The values in the table are computed ones: the density of states near the Fermi level and lattice parameter a of 9 crystals of space group R3m that contain nitrogen, from PBEsol runs in CP2K.

| crystal | DOS within 0.2 eV of the Fermi level (states/eV per atom) | a (Å) |
|---|---|---|
| ZrHf2N2 | 0.44 | 3.205 |
| HfVN2 | 0.59 | 3.313 |
| B3Sb2N5 | 0.27 | 2.875 |
| Zr2Ti2CN3 | 0.34 | 3.138 |
| InBAsN | 0.05 | 3.477 |
| Hf3N2 | 0.60 | 3.160 |
| ZrHfN2 | 0.34 | 3.465 |
| Ti2SiN | 0.32 | 2.946 |
| In2AsN | 0.17 | 3.897 |

Taken side by side, the density of states near the Fermi level and the lattice parameter a of these crystals scatter without a clear pattern. Of the crystals in the table, 4 contain hafnium. Their mean density of states near the Fermi level is 0.49 states/eV per atom, while the others have a mean of 0.23 states/eV per atom. Sorted from the highest density of states near the Fermi level to the lowest density of states near the Fermi level, the list starts with Hf3N2 at 0.60 states/eV per atom and ends with InBAsN at 0.05 states/eV per atom.